Table of density of states near the Fermi level and defect formation energy for nitrogen vacancies

This update covers 11 nitrogen vacancies, with the density of states near the Fermi level and defect formation energy of each calculated with PBEsol in CP2K.

<table>
<tr><th>crystal</th><th>crystal structure</th><th>defect</th><th>DOS within 0.4 eV of the Fermi level (states/eV per atom)</th><th>defect formation energy (eV)</th></tr>
<tr><td>HfN</td><td>NiAs type</td><td>N vacancy, cell of 35 atoms</td><td>0.256</td><td>4.03</td></tr>
<tr><td>TiNbCN</td><td>I-4m2</td><td>N vacancy (next to 2 Nb and 4 Ti), cell of 31 atoms</td><td>0.352</td><td>2.49</td></tr>
<tr><td>HfMoN2</td><td>P-6m2</td><td>N vacancy (next to 3 Hf and 2 Mo), cell of 31 atoms</td><td>0.405</td><td>2.16</td></tr>
<tr><td>ScCu2N2Cl</td><td>P-6m2</td><td>N vacancy, cell of 23 atoms</td><td>0.536</td><td>-0.50</td></tr>
<tr><td>Nb2CN</td><td>R-3m</td><td>N vacancy, cell of 27 atoms</td><td>0.332</td><td>1.63</td></tr>
<tr><td>ZrMoN2</td><td>P-6m2</td><td>N vacancy, −0.5% biaxial strain in the (0001) plane, cell of 35 atoms</td><td>0.422</td><td>1.24</td></tr>
<tr><td>TaNb5C2N4</td><td>Cm</td><td>N vacancy (site 3 of 4), cell of 23 atoms</td><td>0.349</td><td>2.91</td></tr>
<tr><td>NbN</td><td>NiAs type</td><td>N vacancy, cell of 35 atoms</td><td>0.292</td><td>3.13</td></tr>
<tr><td>ZrHfCN</td><td>R3m</td><td>N vacancy, cell of 27 atoms</td><td>0.229</td><td>3.42</td></tr>
<tr><td>HfNbCN</td><td>P-6m2</td><td>N vacancy, cell of 31 atoms</td><td>0.257</td><td>3.26</td></tr>
<tr><td>TaNb2N3</td><td>P-6m2</td><td>N vacancy (next to 6 Nb), +1.5% biaxial strain in the (0001) plane, cell of 23 atoms</td><td>0.343</td><td>4.96</td></tr>
</table>

Of the crystals in the table, the N vacancy in ScCu2N2Cl has the highest density of states near the Fermi level, at 0.536 states/eV per atom, and the N vacancy in ZrHfCN the lowest, at 0.229 states/eV per atom. As a rough rule here, the higher the density of states near the Fermi level, the lower the defect formation energy. Compare the N vacancy in TaNb2N3 with the N vacancy in HfNbCN. The density of states near the Fermi level is higher for the N vacancy in TaNb2N3 (0.343 states/eV per atom against 0.257 states/eV per atom), but the defect formation energy of the N vacancy in TaNb2N3 is higher (4.96 eV against 3.26 eV). The N vacancy in Nb2CN and the N vacancy in TiNbCN break the tendency too, since the N vacancy in TiNbCN reaches the higher density of states near the Fermi level (0.352 states/eV per atom against 0.332 states/eV per atom) but ends up with the higher defect formation energy (2.49 eV against 1.63 eV). Splitting the table, we find a mean density of states near the Fermi level of 0.287 states/eV per atom for the 4 crystals that contain hafnium and 0.375 states/eV per atom for the others. The defect energies are for neutral defects, with atoms exchanged with the pure elements.